## Calculated net spin moment per atom and mean nearest-neighbour distance of crystals that contain manganese

Using VASP and PBE, we obtained the net spin moment per atom and mean nearest-neighbour distance of 9 crystals that contain manganese, listed in the table that follows.

| crystal | net moment per atom (μB) | mean nearest-neighbour distance (Å) |
|---|---|---|
| MgMn5Se3S3 (P3m1) | 2.1 | 2.4811 |
| Mn2CdFe4Pb (R-3m) | 1.8 | 2.6259 |
| MnZnPI (P3m1) | 1.2 | 2.5593 |
| MnFeNi3Pt3 (P4mm) | 1.2 | 2.5830 |
| MnCoAs (P-62m) | 1.1 | 2.3861 |
| MnPbO2 (R-3m) | 1.0 | 2.2824 |
| MnNi9Pt2 (Cmmm) | 0.8 | 2.5308 |
| Li2MnCr3O8 (P6_3mc) | 0.8 | 1.9104 |
| MnIn4 (Im-3m) | 0.0 | 2.7004 |

MnIn4 has the largest mean nearest-neighbour distance in the table, at 2.7004 Å, and Li2MnCr3O8 has the smallest mean nearest-neighbour distance, at 1.9104 Å. Comparing the net spin moment per atom with the mean nearest-neighbour distance, no clear trend emerges across these crystals.